### Calculated ionisation energy and minimum direct gap across single layers that contain bromine

Calculations with PBE in Quantum ESPRESSO supplied the ionisation energy and minimum direct gap shown here for 6 single layers that contain bromine. All crystal structures had been relaxed with PBEsol before these calculations.

<table>
<tr><th>crystal</th><th>ionisation energy (eV)</th><th>minimum direct gap (eV)</th></tr>
<tr><td>ZnCdBr4</td><td>7.009</td><td>3.47</td></tr>
<tr><td>NiRuBr6</td><td>5.803</td><td>0.33</td></tr>
<tr><td>ZnHgBr4</td><td>6.712</td><td>2.11</td></tr>
<tr><td>CaZnBr4</td><td>7.298</td><td>3.48</td></tr>
<tr><td>GeIBr</td><td>5.873</td><td>2.75</td></tr>
<tr><td>Mg2SnBr6</td><td>6.219</td><td>3.25</td></tr>
</table>

As a rule, though not always, the entries with a higher ionisation energy also show a larger minimum direct gap. ZnHgBr4 and GeIBr run against this tendency: ZnHgBr4 has the higher ionisation energy of the two (6.712 eV against 5.873 eV), yet its minimum direct gap is smaller (2.11 eV against 2.75 eV).